For 13 crystals that contain titanium, the table reports Drude plasma energy and elastic constant C13 as obtained from calculations with PBEsol. These calculations were carried out in the unnamed plane-wave code.

| crystal | structure | Drude plasma energy (eV) | C13 (GPa) |
|---|---|---|---|
| Hf2TiC3 | I4/mmm | 3.173 | 105.6 |
| TiMoGe | P3m1 | 3.361 | 134.1 |
| Ti2Mo2CN | I-4m2 | 3.408 | 132.4 |
| TiAlAg | I4mm | 3.746 | 96.6 |
| Ti3Ru2 | I4/mmm | 3.954 | 118.2 |
| Ti2NbRu3 | P4/mmm | 4.135 | 175.4 |
| TiPtRuSi2 | I-4m2 | 4.389 | 132.5 |
| TiNbSi | P3m1 | 4.519 | 131.3 |
| Ti2CuMo | P4/mmm | 4.725 | 105.0 |
| TiAlCuAg | P4mm | 4.928 | 118.1 |
| TiTaAl2 | I4/mmm | 4.983 | 106.4 |
| TiVB2 | P4/mmm | 5.957 | 69.3 |
| Ti2RuMo | P4/mmm | 6.749 | 134.3 |

The table shows no clear relation between the Drude plasma energy and the elastic constant C13. The mean elastic constant C13 is 140.1 GPa over the 4 crystals that contain ruthenium. Over all other crystals it is 111.0 GPa.